**Calculated density and minimum direct gap of crystals of space group I-4m2**

The following table gathers calculated values of the density and minimum direct gap for 11 crystals of space group I-4m2. All of them come from WC calculations carried out in Quantum ESPRESSO.

| crystal | density (g/cm³) | minimum direct gap (eV) |
|---|---|---|
| NaLiZnS2 | 2.85 | 2.0 |
| KLiMgTe2 | 3.58 | 2.3 |
| LiZnInS2 | 4.25 | 1.3 |
| ZrTiO4 | 4.39 | 2.5 |
| KLiZnTe2 | 4.39 | 1.5 |
| KLiCdTe2 | 4.55 | 1.3 |
| Ga3AsP2 | 4.56 | 1.2 |
| Ga3P2N | 4.68 | 0.2 |
| LiZnAgS2 | 4.79 | 0.7 |
| Ga3SbP2 | 4.80 | 0.4 |
| KLiHgTe2 | 5.51 | 0.5 |

- The density spans a range from 2.85 g/cm³ for NaLiZnS2 to 5.51 g/cm³ for KLiHgTe2.
- There is a general tendency for the minimum direct gap to be smaller where the density is higher.
- A counterexample is provided by ZrTiO4 and NaLiZnS2. With a density of 4.39 g/cm³, ZrTiO4 lies above NaLiZnS2 at 2.85 g/cm³, but its minimum direct gap, at 2.5 eV, is larger than the 2.0 eV found for NaLiZnS2.
- Averaged over the 3 crystals that contain sulfur, the density is 3.96 g/cm³, compared with 4.56 g/cm³ for the remaining ones.
- Along KLiZnTe2 4.39 g/cm³, KLiCdTe2 4.55 g/cm³, KLiHgTe2 5.51 g/cm³, in which one element descends its group of the periodic table, the density goes up with every step.